Results for point defects in crystals that contain indium: defect formation energy, maximum shift of a host atom and outward shift of the neighbours

This table covers 9 point defects in crystals that contain indium. Their defect formation energy, maximum shift of a host atom and outward shift of the neighbours come from PET-OMat-S calculations run in UPET.

| crystal | crystal structure | defect | defect formation energy (eV) | max. shift of a host atom (Å) | mean outward shift of neighbours (Å) |
|---|---|---|---|---|---|
| Ga4InN5 | I-4 | N vacancy (next to 4 Ga), cell of 29 atoms | 2.7 | 0.014 | 0.00 |
| GaInAs2 | R3m | As-on-In antisite, cell of 28 atoms | 1.3 | 0.086 | −0.03 |
| GaInSb2 | Cm | Sb-on-In antisite, cell of 36 atoms | 0.4 | 0.105 | −0.01 |
| GaInAsP | R3m | In-on-As antisite, −0.75% biaxial strain in the (0001) plane, cell of 28 atoms | 2.2 | 0.140 | 0.13 |
| In4SbAsP2 | Pm | Sb-on-As antisite, cell of 32 atoms | 0.4 | 0.147 | 0.13 |
| AlIn3N4 | P3m1 | In-on-Al antisite, cell of 32 atoms | 2.2 | 0.207 | 0.19 |
| Al2InSb3 | I-4m2 | Sb-on-Al antisite, cell of 30 atoms | 1.4 | 0.263 | 0.26 |
| YSc2InN4 | I-4m2 | N vacancy (next to 1 In, 3 Sc and 2 Y), cell of 31 atoms | 2.7 | 0.299 | 0.02 |
| InAlSb2 | R3m | In vacancy, cell of 27 atoms | 2.1 | 0.531 | −0.44 |

Across the table, the maximum shift of a host atom says little about the outward shift of the neighbours. The largest outward shift of the neighbours in the table belongs to the Sb-on-Al antisite in Al2InSb3, at 0.26 Å, and the smallest to the In vacancy in InAlSb2, at −0.44 Å. Defect energies are for neutral defects and for atoms exchanged with the pure elements.